Calculated band gaps of 16 crystals that contain lutetium (PBE, GPAW). The structures used here were relaxed with PBEsol in advance. The mean atomic mass requires no calculation, only the formula.

```
crystal    structure  mean atomic mass (u)  band gap (eV)
LuIr3B2       P6/mmm                   129            0.0
Lu6ZnInC2     P4/mmm                   125            0.0
Lu2O3          P-3m1                    80            3.9
LuNi5         P6/mmm                    78            0.0
LuTaO4      I4_1/amd                    70            4.3
Lu3AlO6           Cm                    65            3.4
Lu2Cl3F3       P-6m2                    64            4.4
Lu2ScAlO6     P4/mmm                    52            2.7
LuSc2TaO7     C222_1                    51            3.4
LuAlO3          Imma                    50            4.6
LuVO4       I4_1/amd                    48            2.9
LuMn4Al8      I4/mmm                    47            0.0
LuAlGa2O6         Cm                    44            2.5
LuScMn2O6      P-3m1                    43            0.0
LuYSi2O7          C2                    39            4.9
LuAl2BO6         R32                    34            3.2
```

The mean band gap is 3.3 eV among the 11 crystals that contain oxygen and 0.9 eV among the others. Here the mean atomic mass says little about the band gap. PBE usually gives band gaps below the measured ones.